## Band gap and density in a set of crystals that contain sulfur

The following table gives the band gap and density for 10 crystals that contain sulfur. The values are results of r2SCAN+SOC calculations run in the unnamed plane-wave code. The mean atomic mass is obtained from the formula of each compound and is therefore not an outcome of the calculations.

| crystal | band gap (eV) | density (g/cm³) | mean atomic mass (u) |
|---|---|---|---|
| Ca3SiS (P3m1) | 1.1 | 2.10 | 36 |
| Mg3SeS2 (Imm2) | 3.6 | 2.51 | 36 |
| AgCSN (R3m) | 2.5 | 3.04 | 41 |
| Zn3SeS2 (Imm2) | 2.3 | 4.56 | 57 |
| Nb3S4 (P6_3/m) | 0.0 | 4.95 | 58 |
| Y3Sb2S (P-3m1) | 0.0 | 5.59 | 90 |
| ScTaS2 (P-6m2) | 0.0 | 6.03 | 73 |
| NbS (NiAs type) | 0.0 | 6.65 | 62 |
| LiAuS (P6_3/mmc) | 0.0 | 7.20 | 79 |
| PbS (rock salt) | 0.2 | 7.50 | 120 |

As a rule, though not without exceptions, a higher mean atomic mass is accompanied by a smaller band gap. The trend does not hold for all pairs. The mean atomic mass of PbS is higher than that of Nb3S4 (120 u against 58 u), but its band gap is larger (0.2 eV against 0.0 eV).